Using the unnamed code and the r2SCAN method, we computed the electron affinity, minimum direct gap, ionisation energy and surface energy for 15 films with (001) faces, and the table gathers them in one place.

```
crystal	crystal structure	film	electron affinity (eV)	minimum direct gap (eV)	ionisation energy (eV)	surface energy (J/m²)
Sr3SiO(001)	Pnma	3.5 Å	2.249	0.269	2.5	0.72
AlSiP3(001)	Pnma	9.1 Å	4.908	0.757	5.4	0.75
AgIO4(001)	I4_1/a	11.7 Å	6.686	1.054	7.4	0.28
YSc2N3(001)	Cmcm	4.7 Å	2.149	1.054	3.2	1.11
HfTe2(001)	Fd-3m	5.6 Å	4.501	1.060	5.3	0.38
GeN2(001)	Pa-3	11.7 Å	3.583	2.106	5.2	1.89
CaC2(001)	I4/mmm	9.5 Å	4.195	2.118	6.3	0.71
PbS(001)	rock salt	5.9 Å	2.545	2.121	4.7	0.14
TiO2(001)	I4_1/amd	9.6 Å	4.636	2.178	6.5	1.29
Sr5TeSe4(001)	I4/m	9.4 Å	2.036	2.656	4.7	0.38
GeO2(001)	P4_12_12	7.2 Å	5.480	2.846	8.3	1.68
SiO2(001)	rutile	8.1 Å	3.657	3.426	7.1	2.81
SiGeO4(001)	P2_1/c	9.4 Å	3.934	3.514	7.4	1.85
WPbO4(001)	I4_1/a	14.9 Å	3.840	3.684	7.4	0.36
PbSeO3(001)	P2_1/m	6.4 Å	1.832	4.324	6.0	0.16
```

In this table, the surface energy and the ionisation energy show no clear relation to each other. Of all the crystals in the table, SiO2(001) has the highest surface energy, at 2.81 J/m², and PbS(001) has the lowest, at 0.14 J/m².

If we separate the 3 crystals that contain germanium from the rest, the mean surface energy comes to 1.81 J/m² for that group and 0.76 J/m² for the others. Compare Sr3SiO(001) and CaC2(001). Their surface energy hardly differs, at 0.72 J/m² and 0.71 J/m², while their ionisation energy is clearly apart, at 2.5 eV and 6.3 eV.